Mean nearest-neighbour distance and surface energy across films that contain germanium

What follows are the calculated mean nearest-neighbour distance and surface energy of 11 films that contain germanium. The method was PET-MAD-S 1.6, and the program was UPET.

```
crystal,crystal structure,film,mean nearest-neighbour distance (Å),surface energy (J/m²)
Si2GeC(11-20),P3m1,8.5 Å,2.00,0.4
ZnGeAsP(11-20),R3m,3.9 Å,2.28,0.6
Si2Ge2SnC(100),Imm2,5.8 Å,2.08,1.2
MgGeN2(11-20),R3m,9.6 Å,1.85,1.3
ZnGeN2(11-20),R3m,9.6 Å,1.84,1.3
Th2SiGe(010),Pmc2_1,17.6 Å,2.83,1.4
Co2SiGe(100),P2_1,13.6 Å,2.30,1.5
ThCu2Ge2(100),I4/mmm,8.3 Å,2.54,1.5
PdIrGe(100),P4/nmm,9.7 Å,2.41,1.6
TiTaSi2Ge2(100),C2,10.6 Å,2.54,1.8
Nb2GeSe(100),Imm2,5.2 Å,2.54,2.0
```

The mean nearest-neighbour distance spans a range from 1.84 Å for ZnGeN2(11-20) to 2.83 Å for Th2SiGe(010). Crystals with a higher surface energy tend to have a larger mean nearest-neighbour distance as well. The tendency does not hold for PdIrGe(100) and Th2SiGe(010). Of the two, PdIrGe(100) has the higher surface energy, at 1.6 J/m² compared with 1.4 J/m². But its mean nearest-neighbour distance of 2.41 Å is smaller than the 2.83 Å of Th2SiGe(010). A similar case involves MgGeN2(11-20) and ZnGeAsP(11-20). Here MgGeN2(11-20) has the higher surface energy of the two, 1.3 J/m² compared with 0.6 J/m². But its mean nearest-neighbour distance, 1.85 Å, is smaller than the 2.28 Å found for ZnGeAsP(11-20).